# Crystals of space group Pmm2: shear modulus and minimum optical phonon frequency

For 8 crystals of space group Pmm2, shear modulus and minimum optical phonon frequency were computed with SevenNet 0.13.0 at the SevenNet-0 level and are collected below.

| crystal | shear modulus (GPa) | min. optical phonon at Γ (cm⁻¹) |
|---|---|---|
| NbMoN2 | 114 | 124.89 |
| Al6CoNi3Rh2 | 34 | 91.22 |
| Fe2Co2Ni3Pt | 49 | 78.34 |
| Fe3Co4Ni4Pt | 50 | 67.38 |
| PtRhMo2 | 57 | 63.72 |
| AgAuPt2 | 32 | 44.69 |
| Mg2Hg2Te3Se | 11 | 24.81 |
| Zn11Cd | 6 | 23.17 |

We find the lowest shear modulus for Zn11Cd, 6 GPa, and the highest for NbMoN2, 114 GPa. Crystals with a higher shear modulus tend to have a higher minimum optical phonon frequency as well. An exception is PtRhMo2, whose shear modulus of 57 GPa exceeds that of Al6CoNi3Rh2 (34 GPa), yet whose minimum optical phonon frequency (63.72 cm⁻¹) is lower than that of Al6CoNi3Rh2 (91.22 cm⁻¹).